**Substitution energy and density of states near the Fermi level of phosphorus-doped crystals**

Using VASP with PBEsol, the substitution energy and density of states near the Fermi level were calculated for 13 phosphorus-doped crystals. The table below shows what came out.

```
crystal,crystal structure,defect,substitution energy (eV),DOS within 0.4 eV of the Fermi level (states/eV per atom)
MoSiC2,P3m1,"P-doped, cell of 48 atoms",-1.07,0.457
PdS,NiAs type,"P-doped, +2% biaxial strain in the (0001) plane, cell of 36 atoms",-0.43,0.555
Si5Ge6Pb,P3m1,"P-doped, cell of 36 atoms",-0.20,0.202
GaIn3GeTe5,Imm2,"P-doped, cell of 30 atoms",0.56,0.382
Ti2C,I4_1/amd,"P-doped, cell of 24 atoms",0.71,0.599
Si9GeC2,Pm,"P-doped, cell of 24 atoms",0.85,0.141
Si3C,Imm2,"P-doped, cell of 32 atoms",0.93,0.168
Li2Mg3As2Se,P4/mmm,"P-doped, cell of 32 atoms",1.49,0.251
TaNb2CN2,I4mm,"P-doped, cell of 30 atoms",2.75,0.412
SrPd3O4,Pm-3n,"P-doped, cell of 32 atoms",2.78,0.276
HfTiCN,P4mm,"P-doped, cell of 32 atoms",2.88,0.264
Hf5C2N3,R-3m,"P-doped, cell of 30 atoms",3.13,0.244
Hf2Mo2CN,Cmmm,"P-doped, cell of 24 atoms",3.21,0.623
```

Sorting the crystals by substitution energy does not bring any order into the density of states near the Fermi level. In this table, the two properties are not clearly related. The substitution energy spans a range from −1.07 eV for P-doped MoSiC2 up to 3.21 eV for P-doped Hf2Mo2CN. These are the lowest and highest values in the table. On average, the substitution energy is 2.99 eV for the 4 crystals that contain nitrogen and 0.62 eV for all the others.

All defects in this section are neutral. Their energies refer to atoms being exchanged with the pure elements.